### Table of maximum shift of a host atom, outward shift of the neighbours and defect formation energy for a set of lanthanum vacancies in crystals that contain antimony

The following table gives calculated values for 7 lanthanum vacancies in crystals that contain antimony. The maximum shift of a host atom, outward shift of the neighbours and defect formation energy were computed with PBEsol, and all runs were performed with VASP.

```
crystal    crystal structure                                      defect  max. shift of a host atom (Å)  mean outward shift of neighbours (Å)  defect formation energy (eV)
La2BiSb                 R-3m                La vacancy, cell of 27 atoms                           0.05                                -0.003                           5.3
LaAgSb2               P4/nmm                La vacancy, cell of 31 atoms                           0.05                                -0.037                           4.8
LaCuSb2               P4/nmm                La vacancy, cell of 31 atoms                           0.19                                -0.071                           4.4
LaYCu2Sb4               P4mm                La vacancy, cell of 31 atoms                           0.17                                -0.061                           4.1
LaSb               rock salt                La vacancy, cell of 31 atoms                           0.02                                 0.021                           3.1
La5Sb3              P6_3/mcm  La vacancy (5-fold site), cell of 31 atoms                           0.15                                 0.103                           2.5
La2Sb                 I4/mmm  La vacancy (8-fold site), cell of 29 atoms                           0.61                                -0.199                          -0.7
```

In general, the larger the maximum shift of a host atom, the smaller the outward shift of the neighbours, with some exceptions. One departure from the trend concerns the La vacancy in La5Sb3 and the La vacancy in La2BiSb. With a maximum shift of a host atom of 0.15 Å, the La vacancy in La5Sb3 lies above the La vacancy in La2BiSb at 0.05 Å, but its outward shift of the neighbours, 0.103 Å, is larger than that of the La vacancy in La2BiSb, -0.003 Å. The values of maximum shift of a host atom are bounded by those of the La vacancy in La2Sb and the La vacancy in LaSb, at 0.61 Å and 0.02 Å respectively. The defects are neutral, and their energies refer to atoms exchanged with the pure elements.